Films that contain magnesium: work function, density of states near the Fermi level and surface energy

The following values of work function, density of states near the Fermi level and surface energy were calculated for 10 films that contain magnesium with PBEsol, using GPAW.

\begin{tabular}{lrrrrr}
\hline
crystal & crystal structure & film & work function (eV) & DOS within 0.2 eV of the Fermi level (states/eV per atom) & surface energy (J/m²) \\
\hline
Mg3Cd(111) & Cu3Au type & 10.2 Å & 4.0 & 0.479 & 0.6 \\
Mg3Sn(0001) & P6\_3/mmc & 5.2 Å & 3.9 & 0.548 & 0.6 \\
Li5Mg(10-10) & P-62m & 18.3 Å & 2.9 & 0.500 & 0.5 \\
MgZrSb2(11-20) & R-3m & 6.0 Å & 4.5 & 0.798 & 1.0 \\
MgIn(110) & P4/mmm & 18.3 Å & 4.0 & 0.423 & 0.7 \\
MgZrGaRu(110) & F-43m & 6.8 Å & 4.0 & 0.759 & 1.6 \\
MgCu2O3(010) & Pmmn & 14.0 Å & 5.6 & 0.518 & 1.4 \\
Sr5Mg(10-10) & R32 & 8.1 Å & 2.6 & 1.160 & 0.4 \\
LuMg(11-20) & WC type & 9.8 Å & 3.3 & 1.390 & 1.0 \\
Mg3Ag(0001) & P6\_3/mmc & 4.9 Å & 3.8 & 0.566 & 0.8 \\
\hline
\end{tabular}

As a rule, though with exceptions, the crystals with a larger work function also have a higher surface energy. The tendency does not hold for Mg3Cd(111) and LuMg(11-20). The work function of Mg3Cd(111) is larger, 4.0 eV against 3.3 eV, but its surface energy, 0.6 J/m², is lower than that of LuMg(11-20), 1.0 J/m². At 5.6 eV, the work function of MgCu2O3(010) is the largest in the set. That of Sr5Mg(10-10), 2.6 eV, is the smallest.